Minimum direct gap, density and mean nearest-neighbour distance of crystals that contain molybdenum

We ran PBEsol calculations in SIESTA 5.4.2 for 8 crystals that contain molybdenum. The table shows the resulting minimum direct gap, density and mean nearest-neighbour distance. The mean atomic mass follows directly from each formula.

| crystal | structure | minimum direct gap (eV) | mean atomic mass (u) | density (g/cm³) | mean nearest-neighbour distance (Å) |
|---|---|---|---|---|---|
| Ba2CaMoO6 | I4/m | 2.146 | 50.7 | 5.8 | 2.13 |
| MgMoN2 | P6_3/mmc | 1.639 | 37.1 | 6.3 | 2.13 |
| MoSnPbO6 | P312 | 0.696 | 57.5 | 6.6 | 2.02 |
| SrMoSnO6 | P312 | 2.014 | 44.3 | 5.0 | 2.02 |
| Li2MoSnO6 | R3 | 2.251 | 32.5 | 5.1 | 1.94 |
| SrMoO4 | I4_1/a | 3.530 | 41.3 | 4.7 | 1.92 |
| WMoO6 | P2_1 | 1.130 | 47.0 | 5.7 | 1.79 |
| V2MoO8 | Cmm2 | 1.119 | 29.6 | 3.8 | 1.74 |

The highest density in the table belongs to MoSnPbO6, at 6.6 g/cm³. The lowest belongs to V2MoO8, at 3.8 g/cm³. Crystals with a larger mean nearest-neighbour distance mostly have a higher density as well. An example against the trend: Ba2CaMoO6 has a mean nearest-neighbour distance of 2.13 Å, MoSnPbO6 one of 2.02 Å. The density of Ba2CaMoO6 is 5.8 g/cm³, which is lower than 6.6 g/cm³ for MoSnPbO6.